Elastic constant C44, elastic constant C13 and transverse speed of sound of crystals of space group I-42m

Given below are elastic constant C44, elastic constant C13 and transverse speed of sound of 15 crystals of space group I-42m, as calculated with PET-OMAD-S using UPET.

```
crystal     C44 (GPa)  C13 (GPa)  transverse speed of sound (km/s)
NbCu3Se4           17         68                              1.58
CaRu4Sn6           72         87                              2.74
Ag3PS4             19         56                              1.77
BeAg2SnSe4         25         51                              1.74
In4SbAs3           33         40                              2.08
Ga4SbAs3           48         43                              2.61
LiZn2InSe4         27         38                              2.02
Ga4AsP3            57         55                              3.10
Rb3TaO8             8         20                              1.52
Ga4Bi2SbP          32         38                              1.96
Al4SbAs3           46         47                              3.00
ZnAg2SnS4          28         57                              2.00
Al4Sb3As           40         41                              2.72
MgAg2SnS4          25         50                              2.01
MgAg2SnSe4         21         44                              1.64
```

- A tendency is seen: as the transverse speed of sound rises, the elastic constant C44 mostly rises with it.
- Compare LiZn2InSe4 (transverse speed of sound 2.02 km/s, elastic constant C44 27 GPa) with Ga4Bi2SbP (transverse speed of sound 1.96 km/s, elastic constant C44 32 GPa). LiZn2InSe4 has the higher transverse speed of sound, yet the lower elastic constant C44.
- Going down a group in the series Al4SbAs3 3.00 km/s, Ga4SbAs3 2.61 km/s, In4SbAs3 2.08 km/s, the transverse speed of sound goes down at every step.
- For CaRu4Sn6 and Al4Sb3As, the transverse speed of sound is nearly identical (2.74 km/s, 2.72 km/s), while the elastic constant C44 is clearly different (72 GPa, 40 GPa).
- The transverse speed of sound ranges from 1.52 km/s for Rb3TaO8 to 3.10 km/s for Ga4AsP3.